The values of density, band gap and mean nearest-neighbour distance in the table come from r2SCAN calculations in VASP on 10 crystals that contain tellurium.

| crystal | structure | density (g/cm³) | band gap (eV) | mean nearest-neighbour distance (Å) |
|---|---|---|---|---|
| Zn3PbTe4 | Pm-3m | 7.1 | 0.000 | 2.984 |
| SrSnTe2 | P4/mmm | 5.4 | 0.631 | 3.274 |
| In2Sb2Te3Se3 | Imm2 | 6.4 | 0.000 | 2.907 |
| Cd2HgTe2Se | Imm2 | 6.3 | 0.425 | 2.762 |
| InTe | Immm | 6.7 | 0.000 | 2.928 |
| CdHg3Te2Se2 | Cmm2 | 7.2 | 0.000 | 2.723 |
| Sc4TeSeO4 | Cmmm | 4.8 | 0.978 | 2.314 |
| GaInTeSe | P2/m | 6.3 | 0.000 | 2.886 |
| AgInTe2 | R-3m | 7.3 | 0.000 | 3.000 |
| Cd3Te2S | I-4m2 | 5.5 | 1.004 | 2.710 |

Where the band gap is larger, the density is usually lower. An exception is Cd3Te2S, whose band gap of 1.004 eV is larger than that of SrSnTe2 (0.631 eV), while its density, 5.5 g/cm³, is higher than that of SrSnTe2, 5.4 g/cm³. The density ranges from 4.8 g/cm³ for Sc4TeSeO4 to 7.3 g/cm³ for AgInTe2.